Crystals of space group Amm2 that contain arsenic: formation energy, density and mean nearest-neighbour distance

The following table contains calculated values: the formation energy, density and mean nearest-neighbour distance of 9 crystals of space group Amm2 that contain arsenic, obtained with PBEsol in VASP 6.6.1. Unlike the other columns, the mean atomic mass is not calculated but taken from the formula.

| crystal | formation energy (eV/atom) | mean atomic mass (u) | density (g/cm³) | mean nearest-neighbour distance (Å) |
|---|---|---|---|---|
| Al3InAs3P | −0.388 | 56 | 4.0 | 2.43 |
| Ga4AsP3 | −0.375 | 56 | 4.5 | 2.36 |
| Al4SbAs2P | −0.341 | 51 | 3.6 | 2.44 |
| Ga3InAs4 | −0.262 | 78 | 5.4 | 2.48 |
| AlIn3AsP3 | −0.259 | 67 | 4.5 | 2.45 |
| ScBAs2 | −0.222 | 51 | 4.9 | 2.15 |
| Ga3InSbAs3 | −0.220 | 84 | 5.5 | 2.49 |
| ZnSnAs2 | −0.105 | 83 | 5.5 | 2.50 |
| Mg10ZnAs | −0.032 | 32 | 2.5 | 2.99 |

The largest mean nearest-neighbour distance is found for Mg10ZnAs and the smallest for ScBAs2. As the formation energy increases, the mean nearest-neighbour distance mostly increases too. ScBAs2 and Al4SbAs2P form an exception: with formation energy values of −0.222 eV/atom and −0.341 eV/atom, the mean nearest-neighbour distance of ScBAs2 (2.15 Å) is smaller than that of Al4SbAs2P (2.44 Å).